The table lists 6 crystals of four elements with their maximum atomic spin moment and shear modulus. All values were calculated with rVV10 in the unnamed code.

| crystal | structure | max. spin moment of an atom (μB) | shear modulus (GPa) |
|---|---|---|---|
| MnZnBr2Cl2 | C2/m | 4.3 | 10.7 |
| MgMnBr2Cl2 | C2/m | 4.4 | 11.0 |
| MnNiBr2Cl2 | C2/m | 4.3 | 11.9 |
| Cr2SiGeTe6 | R3 | 3.0 | 17.4 |
| MnFePBr | Pmm2 | 2.4 | 21.8 |
| NiCuH4O4 | P-1 | 1.6 | 28.2 |

On the whole, the maximum atomic spin moment is smaller where the shear modulus is higher. This is a tendency, not a law. Not every pair follows this. MgMnBr2Cl2 has a shear modulus of 11.0 GPa, and MnZnBr2Cl2 one of 10.7 GPa. The maximum atomic spin moment of MgMnBr2Cl2 is larger, however, at 4.4 μB compared with 4.3 μB. The shear modulus reaches its maximum for NiCuH4O4 and its minimum for MnZnBr2Cl2. The two values are 28.2 GPa and 10.7 GPa. Consider the 3 crystals that contain chlorine. Their mean shear modulus is 11.2 GPa. The remaining crystals average 22.5 GPa.